Entropy at 298 K and lattice parameter a of crystals with the hcp structure

Listed below are 11 crystals with the hcp structure with their entropy at 298 K and lattice parameter a, all calculated with PET-OMAD-S using UPET.

| crystal | entropy at 298 K (J/(K·mol of atoms)) | a (Å) |
|---|---|---|
| Y | 44.93 | 3.5999 |
| Sr | 54.27 | 4.1905 |
| Os | 31.20 | 2.7279 |
| Lu | 49.26 | 3.3862 |
| Hf | 45.84 | 3.1710 |
| Ba | 63.93 | 4.3518 |
| Ru | 26.82 | 2.6912 |
| Re | 37.79 | 2.7513 |
| Ti | 30.18 | 2.9017 |
| Sc | 34.72 | 3.2786 |
| Be | 8.98 | 2.2553 |

- In general, the entropy at 298 K is higher where the lattice parameter a is larger.
- An exception appears when Y is compared with Lu. With a lattice parameter a of 3.5999 Å against 3.3862 Å, Y has the larger lattice parameter a, while its entropy at 298 K (44.93 J/(K·mol of atoms)) is lower than that of Lu (49.26 J/(K·mol of atoms)).
- Of all entries, Ba has the largest lattice parameter a (4.3518 Å) and Be the smallest lattice parameter a (2.2553 Å).